This table gives the mean nearest-neighbour distance, band gap and layer spacing of 12 sheets that contain bismuth. Every value was computed with PBE+D3(BJ) using the unnamed plane-wave code.

```
crystal	form	mean nearest-neighbour distance (Å)	band gap (eV)	layer spacing (Å)
LiBiBr2Cl2	2 layers	2.664	2.82	5.00
BiSbSe3	turned 180°, Se over Bi	2.861	0.43	9.60
Bi4Te3S3	2 layers	2.870	0.60	9.76
BiSbS2I2	2 layers	2.765	1.54	8.43
Bi2Sb2Te5Se	3 layers	3.030	0.31	10.03
Bi2Se3	2 layers	2.902	0.51	9.53
Bi3Sb3Te5Se4	2 layers	2.958	0.42	9.90
BiSbN2F2	2 layers	2.096	1.85	5.90
Bi3SbTe5Se	3 layers	3.003	0.33	10.09
BiSb3Te5S	2 layers	2.812	0.44	6.15
Bi2Te3	3 layers	3.099	0.47	10.14
BiSb3Te3Se3	2 layers	2.931	0.37	9.79
```

Among all entries, LiBiBr2Cl2 shows the largest band gap (2.82 eV) and Bi2Sb2Te5Se the smallest (0.31 eV). In general, a larger mean nearest-neighbour distance goes with a smaller band gap in this table. Bi2Te3 and BiSb3Te3Se3 run against this tendency: Bi2Te3 has the larger mean nearest-neighbour distance of the two (3.099 Å against 2.931 Å), yet its band gap is larger (0.47 eV against 0.37 eV).